Using SIESTA with WC, we obtained the mean nearest-neighbour distance, density and minimum direct gap of 7 crystals that contain titanium, listed below. Mean atomic masses are taken from the chemical formulas rather than from the calculations.

<table>
<tr><th>crystal</th><th>mean atomic mass (u)</th><th>mean nearest-neighbour distance (Å)</th><th>density (g/cm³)</th><th>minimum direct gap (eV)</th></tr>
<tr><td>TiSiO4 (I-4m2)</td><td>23.3</td><td>1.8017</td><td>3.84</td><td>2.39</td></tr>
<tr><td>Sr2ZrTiO6 (I4/m)</td><td>41.0</td><td>2.1016</td><td>5.32</td><td>2.66</td></tr>
<tr><td>Sr2HfTiO6 (Amm2)</td><td>49.8</td><td>2.0842</td><td>6.38</td><td>2.87</td></tr>
<tr><td>Ba2HfTiO6 (Fm-3m)</td><td>59.7</td><td>2.1729</td><td>7.36</td><td>2.39</td></tr>
<tr><td>Zr2TiPb3O9 (Cmmm)</td><td>66.4</td><td>2.1232</td><td>8.06</td><td>2.52</td></tr>
<tr><td>BaSrTi2O6 (Amm2)</td><td>41.7</td><td>2.0907</td><td>5.62</td><td>1.95</td></tr>
<tr><td>Sr2ZrTiO6 (Fm-3m)</td><td>41.0</td><td>2.1380</td><td>5.27</td><td>2.38</td></tr>
</table>

The density is highest for Zr2TiPb3O9 (8.06 g/cm³) and lowest for TiSiO4 (3.84 g/cm³). Crystals with a higher density tend to have a higher mean atomic mass as well.